For 9 point defects in crystals that contain oxygen, the maximum shift of a host atom and defect formation energy were calculated with SevenNet-0+D3(BJ) in SevenNet 0.13.0. The results are listed in the table below.

| crystal | crystal structure | defect | max. shift of a host atom (Å) | defect formation energy (eV) |
|---|---|---|---|---|
| Mg2TiO4 | spinel | Mg-on-Ti antisite, cell of 28 atoms | 0.114 | 6.77 |
| Si3GeO8 | Cmmm | O vacancy (site 3 of 3), cell of 47 atoms | 0.246 | 6.34 |
| LaOF | P4/nmm | La interstitial, cell of 25 atoms | 0.252 | 4.97 |
| GeO2 | P3_221 | O interstitial, cell of 28 atoms | 0.614 | 4.62 |
| La4Ti3O12 | R-3 | Ti-on-La antisite (9-fold site), cell of 38 atoms | 0.379 | 3.12 |
| MgPbO2 | P4mm | Pb vacancy, cell of 31 atoms | 1.119 | 2.98 |
| Ba2ZnGe2O7 | P-42_1m | Ge interstitial, cell of 25 atoms | 1.270 | 2.89 |
| BaSrHf2O6 | Cmmm | O interstitial, cell of 31 atoms | 0.526 | 2.82 |
| LiNbO3 | R-3 | Nb interstitial, cell of 41 atoms | 0.541 | 1.02 |

Of the crystals listed, the Ge interstitial in Ba2ZnGe2O7 has the largest maximum shift of a host atom, 1.270 Å, and the Mg-on-Ti antisite in Mg2TiO4 has the smallest, 0.114 Å. With some exceptions, the crystals with higher defect formation energies are those with smaller maximum shifts of a host atom. The tendency does not hold for the O interstitial in GeO2 and the O interstitial in BaSrHf2O6. The defect formation energy of the O interstitial in GeO2, 4.62 eV, is higher than that of the O interstitial in BaSrHf2O6, 2.82 eV, but its maximum shift of a host atom, 0.614 Å, is larger than the 0.526 Å of the O interstitial in BaSrHf2O6. The defects carry no charge, and the atoms added or removed are exchanged with the pure elements.